### Table of formation energy and net spin moment per atom for crystals of space group Pmm2

For 15 crystals of space group Pmm2, the formation energy and net spin moment per atom given below were calculated with PBEsol using Quantum ESPRESSO. The mean atomic mass is given by the composition alone and requires no calculation of the crystal.

| crystal | formation energy (eV/atom) | net moment per atom (μB) | mean atomic mass (u) |
|---|---|---|---|
| La4Mn3FeSi4 | -0.5354 | 0.444 | 74.1 |
| ZrTiNb2O8 | -2.8489 | 0.001 | 37.7 |
| Fe2Ni3Pt3 | -0.1495 | 1.189 | 109.1 |
| AlCuSn2O6 | -1.4566 | 0.011 | 42.4 |
| Fe2Ni2AuPt3 | -0.0914 | 1.130 | 126.4 |
| Fe2Ni5Pt | -0.1193 | 1.188 | 75.0 |
| TiCr2MoN4 | -0.9847 | 0.043 | 38.0 |
| Al8Co3Cu3Pt2 | -0.5300 | 0.065 | 60.8 |
| Al6CoNi3Rh2 | -0.7569 | 0.035 | 50.2 |
| MnFeNi5Pt | -0.1357 | 1.220 | 74.9 |
| FeCo2Ni4Ag | 0.1227 | 1.044 | 64.5 |
| Co7PtSi4 | -0.4194 | 0.095 | 60.0 |
| FeCo2Ni4Au | 0.0437 | 1.061 | 75.7 |
| TiMnZnPb | 0.1822 | 0.708 | 93.8 |
| FeCo2Ni4Cu | 0.0066 | 1.032 | 59.0 |

Where the mean atomic mass is higher, the net spin moment per atom is usually larger too. One departure from the trend concerns Fe2Ni2AuPt3 and MnFeNi5Pt. The mean atomic mass is 126.4 u for Fe2Ni2AuPt3 and 74.9 u for MnFeNi5Pt, while the net spin moment per atom is 1.130 μB and 1.220 μB respectively, so the net spin moment per atom of Fe2Ni2AuPt3 is smaller. Another counterexample is La4Mn3FeSi4, whose mean atomic mass is higher than that of FeCo2Ni4Cu (74.1 u against 59.0 u), while its net spin moment per atom, at 0.444 μB, is smaller than the 1.032 μB of FeCo2Ni4Cu. A close match in mean atomic mass between La4Mn3FeSi4 (74.1 u) and MnFeNi5Pt (74.9 u) does not extend to the net spin moment per atom, which is 0.444 μB and 1.220 μB respectively. The net spin moment per atom increases steadily down the group in the series FeCo2Ni4Cu 1.032 μB, FeCo2Ni4Ag 1.044 μB, FeCo2Ni4Au 1.061 μB. The net spin moment per atom ranges from 0.001 μB for ZrTiNb2O8 to 1.220 μB for MnFeNi5Pt.